This table covers 7 crystals of space group Cmc2_1. It shows band gap and volume per atom. Each value is a PBEsol result from VASP.

| crystal | band gap (eV) | volume per atom (Å³) |
|---|---|---|
| MgHg2O3 | 0.00 | 15.42 |
| BaCuF4 | 0.00 | 14.04 |
| Ag2GeO3 | 0.00 | 13.97 |
| Y3GaO6 | 3.72 | 13.04 |
| Mg3Zr2O7 | 4.39 | 11.31 |
| Mg3Hf2O7 | 4.47 | 11.15 |
| Mg3Ti2O7 | 2.89 | 10.04 |

Compare the two ends. MgHg2O3 shows the largest volume per atom, 15.42 Å³. Mg3Ti2O7 shows the smallest volume per atom, 10.04 Å³. As a rule, a larger band gap goes with a smaller volume per atom. Some crystals may not follow it.

Not every crystal fits. Mg3Zr2O7 has a larger band gap than Mg3Ti2O7 (4.39 eV against 2.89 eV), but a larger volume per atom (11.31 Å³ against 10.04 Å³). In the series Mg3Ti2O7 10.04 Å³, Mg3Zr2O7 11.31 Å³, Mg3Hf2O7 11.15 Å³, only one element is replaced, down the same group. The volume per atom goes up at some steps and down at others.